# Calculated Poisson's ratios of crystals of three elements

This memo collects calculated Poisson's ratios for 14 crystals of three elements. The calculations were run with PBEsol in Quantum ESPRESSO 7.5. The mean atomic mass column follows from the chemical formula and does not depend on the calculations.

```
crystal     structure  mean atomic mass (u)  Poisson's ratio
Pb2SeS           R-3m                 131.4           0.2659
HfSiSe         P4/nmm                  95.2           0.2206
Zn2TeSe         P-4m2                  84.3           0.3034
LiHgP    half-Heusler                  79.5           0.2576
Ba3CdO4         Pm-3m                  73.5           0.3031
TiNi2Sn       Heusler                  71.0           0.3917
TaVC2          P4/mmm                  64.0           0.2185
ScGaNi2       Heusler                  58.0           0.3367
ScAgS2           R-3m                  54.2           0.4271
Ti3InC          Pm-3m                  54.1           0.2405
Sr6GeO8         Fm-3m                  48.4           0.2514
K3BrCl2        I4/mmm                  44.7           0.2716
K3NaF4          Pm-3m                  27.0           0.2678
K4HF3           Pm-3m                  26.8           0.2581
```

The highest Poisson's ratio in the table belongs to ScAgS2 (0.4271), and the lowest belongs to TaVC2 (0.2185). No consistent pattern links the mean atomic mass to the Poisson's ratio here. Two crystals with nearly equal mean atomic mass are ScAgS2 (54.2 u) and Ti3InC (54.1 u). Their Poisson's ratio still differs clearly: 0.4271 for ScAgS2, 0.2405 for Ti3InC.